The table below gives the mean nearest-neighbour distance, surface energy and density of states near the Fermi level of 7 films with (001) faces. All values were obtained from PBE calculations carried out in Quantum ESPRESSO 7.5.

| crystal | crystal structure | film | mean nearest-neighbour distance (Å) | surface energy (J/m²) | DOS within 0.2 eV of the Fermi level (states/eV per atom) |
|---|---|---|---|---|---|
| Ca2Ag7(001) | Cmcm | 7.1 Å | 2.94 | 0.717 | 0.3 |
| Au(001) | fcc | 6.2 Å | 2.92 | 0.912 | 0.4 |
| Ni2SiGe(001) | P2_1/m | 17.3 Å | 2.31 | 1.341 | 0.4 |
| YS(001) | rock salt | 16.6 Å | 2.70 | 0.536 | 0.4 |
| RuO2(001) | rutile | 7.8 Å | 1.90 | 1.695 | 0.5 |
| MgPb(001) | C2/m | 5.4 Å | 3.18 | 0.356 | 0.6 |
| LaSe(001) | rock salt | 12.2 Å | 3.01 | 0.473 | 0.7 |

The largest mean nearest-neighbour distance in the table is that of MgPb(001) (3.18 Å), and the smallest is that of RuO2(001) (1.90 Å). Crystals with a larger mean nearest-neighbour distance generally have a lower surface energy. The comparison of Ca2Ag7(001) with YS(001) runs counter to this trend. Although Ca2Ag7(001) has the larger mean nearest-neighbour distance of the two (2.94 Å against 2.70 Å), its surface energy is higher (0.717 J/m² against 0.536 J/m²).